Table of band gaps for crystals that contain arsenic

This table gives 13 crystals that contain arsenic with their band gaps, calculated in GPAW with PBE0@PBE. Structures were relaxed beforehand with PBEsol. Mean atomic mass is taken from the formula alone.

```
crystal                band gap (eV)  mean atomic mass (u)
Ba3SbAs (Pm-3m)                  1.3                   122
In2AsP (P-4m2)                   1.4                    84
Al2InSb2As (I-4m2)               1.6                    81
OsAs2 (Pnnm)                     1.8                   113
SrLiAs (P-6m2)                   1.9                    56
Al5SbAs3P (Cm)                   2.2                    51
BaMg2As2 (P-3m1)                 2.4                    67
Ca3AsN (Pm-3m)                   2.4                    42
LiMgAs (half-Heusler)            2.6                    35
AlGa3AsP3 (R3m)                  2.6                    50
AlGa2AsP2 (Imm2)                 2.8                    51
KLaAsCl (R3m)                    3.4                    72
Zn2As2O7 (C2/m)                  4.7                    36
```

- A larger band gap generally goes with a lower mean atomic mass here, though not in every case.
- KLaAsCl and Ca3AsN go against this: KLaAsCl has the larger band gap (3.4 eV against 2.4 eV) but the higher mean atomic mass (72 u against 42 u).
- Band gap averages 1.7 eV over the 3 crystals that contain antimony and 2.6 eV over the remaining ones.

These calculations do not show whether all of these crystals can be made. Some exist only on paper.